## Calculated density of states near the Fermi level, mean nearest-neighbour distance and maximum atomic spin moment for crystals of space group P4/mmm that contain oxygen

The table below lists the density of states near the Fermi level, mean nearest-neighbour distance and maximum atomic spin moment of 13 crystals of space group P4/mmm that contain oxygen, calculated with PBE in VASP 6.6.1.

| crystal | DOS within 0.2 eV of the Fermi level (states/eV per atom) | mean nearest-neighbour distance (Å) | max. spin moment of an atom (μB) |
|---|---|---|---|
| Sr2MnCoO6 | 0.603 | 2.0634 | 2.543 |
| Ba2TaMnO6 | 0.074 | 2.1588 | 3.659 |
| Ba2VMoO6 | 0.387 | 2.1722 | 1.019 |
| BaRu2PbO6 | 0.565 | 2.1687 | 1.058 |
| CrMoO6 | 0.515 | 1.8336 | 0.121 |
| BaSrRu2O6 | 0.473 | 2.1599 | 1.280 |
| Ca2NbFeO6 | 0.302 | 2.0801 | 2.801 |
| VPbSO2 | 0.309 | 2.2173 | 1.064 |
| Y2NiSiO6 | 0.143 | 1.9452 | 0.482 |
| SrCoCO2 | 0.659 | 2.0705 | 0.811 |
| TiNbSn2O6 | 0.281 | 2.1401 | 0.093 |
| Sr2MnOsO6 | 0.442 | 2.1249 | 3.190 |
| LaV2AgO6 | 0.299 | 2.0650 | 0.892 |

The lowest density of states near the Fermi level belongs to Ba2TaMnO6, at 0.074 states/eV per atom. The highest belongs to SrCoCO2, at 0.659 states/eV per atom. The density of states near the Fermi level does not follow the mean nearest-neighbour distance in any obvious pattern here. On average, the density of states near the Fermi level is 0.544 states/eV per atom for the 4 crystals that contain strontium and 0.319 states/eV per atom for the remaining ones.